The following table gathers the lattice parameter a and Fermi velocity of 9 crystals with the rock-salt structure. All values come from calculations with SCAN, carried out in VASP.

| crystal | a (Å) | mean Fermi velocity (×10⁵ m/s) |
|---|---|---|
| InBi | 6.2443 | 11.07 |
| InSb | 6.0511 | 10.57 |
| ZrAs | 5.4441 | 7.62 |
| LaS | 5.8751 | 7.50 |
| LaO | 5.1315 | 7.36 |
| NbP | 5.0739 | 7.25 |
| LaSe | 6.0950 | 7.15 |
| ScSb | 5.8617 | 6.96 |
| LaTe | 6.4806 | 6.82 |

Of the crystals in the table, LaTe has the largest lattice parameter a, 6.4806 Å, and NbP the smallest, 5.0739 Å. The lattice parameter a does not appear to follow the Fermi velocity in any clear way across this table.

Along LaO 5.1315 Å, LaS 5.8751 Å, LaSe 6.0950 Å, LaTe 6.4806 Å, where only one element changes and it descends its group, the lattice parameter a increases at every step. A similar Fermi velocity does not guarantee a similar lattice parameter a. For NbP and LaSe the Fermi velocity is 7.25 ×10⁵ m/s and 7.15 ×10⁵ m/s, but the lattice parameter a is 5.0739 Å and 6.0950 Å.